# Calculated maximum atomic spin moment, volume per atom and formation energy across crystals that contain chromium

Using PBE+U in VASP 6.6.1, we calculated the maximum atomic spin moment, volume per atom and formation energy of 15 crystals that contain chromium, and the results are listed below.

| crystal | structure | max. spin moment of an atom (μB) | volume per atom (Å³) | formation energy (eV/atom) |
|---|---|---|---|---|
| Li6Cr2O7 | P2_1/c | 2.1 | 8.89 | -2.20 |
| Cr4GeO8 | C2/m | 3.0 | 11.70 | -2.08 |
| Cr3CoAg4O8 | C2/m | 3.0 | 12.20 | -1.52 |
| Cr2CoAs2O10 | P2_1/c | 2.8 | 12.43 | -1.75 |
| Na2LiCrF7 | Ima2 | 2.0 | 12.93 | -2.92 |
| Ba4HfCr3O12 | Cmmm | 2.2 | 13.12 | -2.84 |
| Sr3CrNiO6 | R-3c | 2.0 | 13.47 | -2.53 |
| MgCr4O7 | C2/c | 3.0 | 13.49 | -2.17 |
| NaCrCdF6 | P-31c | 2.9 | 13.78 | -2.88 |
| CsCrSn3O8 | Cm | 3.0 | 14.13 | -2.14 |
| Sr2CrAs2O9 | P2_1/m | 2.2 | 14.40 | -2.40 |
| Cr2Ge4Pb3O14 | P1 | 2.9 | 14.42 | -1.91 |
| Zn2CrAs2O9 | P1 | 2.2 | 14.73 | -1.72 |
| K3Cr2O2F7 | C2/c | 2.1 | 15.79 | -2.71 |
| EuCrPb3 | Pbcm | 6.8 | 29.54 | 0.08 |

At the top end of the volume per atom range sits EuCrPb3 with 29.54 Å³, and at the bottom end sits Li6Cr2O7 with 8.89 Å³. There is no obvious link between maximum atomic spin moment and volume per atom among these crystals. Of the crystals listed, 12 contain oxygen. Their mean volume per atom is 13.23 Å³, while the others have a mean of 18.75 Å³.